# Transverse speed of sound and bulk modulus across a set of crystals of space group P4/mmm

Below, transverse speed of sound and bulk modulus for 17 crystals of space group P4/mmm. All of it was calculated in UPET 0.3.1 at the PET-OMat-S level.

<table>
<tr><th>crystal</th><th>transverse speed of sound (km/s)</th><th>bulk modulus (GPa)</th></tr>
<tr><td>ZrWC2</td><td>3.98</td><td>273.3</td></tr>
<tr><td>HfNbC2</td><td>4.16</td><td>257.8</td></tr>
<tr><td>Zr2TiNbN4</td><td>4.27</td><td>255.8</td></tr>
<tr><td>ZrHfCN</td><td>4.09</td><td>237.7</td></tr>
<tr><td>ReMoO6</td><td>4.91</td><td>212.7</td></tr>
<tr><td>Al6CoPtIr4</td><td>2.75</td><td>207.7</td></tr>
<tr><td>ZrAlC2</td><td>4.64</td><td>181.7</td></tr>
<tr><td>Al4Co4NiRu</td><td>3.67</td><td>176.7</td></tr>
<tr><td>Ti2CoW</td><td>2.52</td><td>175.3</td></tr>
<tr><td>Co2NiPd</td><td>2.91</td><td>172.8</td></tr>
<tr><td>Ti2CuIr</td><td>2.35</td><td>169.1</td></tr>
<tr><td>Fe2PtRu</td><td>2.69</td><td>154.1</td></tr>
<tr><td>InAuPd2</td><td>1.94</td><td>135.6</td></tr>
<tr><td>PrVSO2</td><td>3.14</td><td>127.1</td></tr>
<tr><td>SrMnNO2</td><td>3.51</td><td>100.8</td></tr>
<tr><td>CoCuSn4</td><td>1.74</td><td>62.5</td></tr>
<tr><td>GeSnTeS</td><td>2.14</td><td>55.0</td></tr>
</table>

Sort by bulk modulus and the transverse speed of sound mostly climbs along, though a few crystals step out of line. Compare Ti2CoW and SrMnNO2. The bulk modulus of Ti2CoW is higher (175.3 GPa against 100.8 GPa), but its transverse speed of sound is lower (2.52 km/s against 3.51 km/s). The 4 crystals that contain carbon have a mean bulk modulus of 237.6 GPa. For the others it is 154.2 GPa. The bulk modulus spans from GeSnTeS, at 55.0 GPa, to ZrWC2, at 273.3 GPa.